The table lists the mean nearest-neighbour distance and ionisation energy of 14 sheets that contain selenium, calculated with WC in SIESTA.

```
crystal    mean nearest-neighbour distance (Å)  ionisation energy (eV)
PbBi2Se4                                 2.948                   6.051
BiSbTeSe2                                2.920                   5.789
PbSe                                     2.829                   4.521
SnSe2                                    2.738                   6.073
ZrSe2                                    2.691                   5.705
InSe                                     2.664                   5.975
GaInSe2                                  2.574                   5.646
PtSnSe4                                  2.569                   5.477
HfSe3                                    2.568                   5.316
WMoSe4                                   2.560                   5.124
GeSe                                     2.549                   4.537
Ga4TeSeS2                                2.416                   5.652
Ga2SeS                                   2.405                   5.905
CdMoSeO6                                 1.833                   8.285
```

In this table, ionisation energy and mean nearest-neighbour distance show no clear relation. At 8.285 eV, the ionisation energy of CdMoSeO6 is the highest in the table. At 4.521 eV, that of PbSe is the lowest.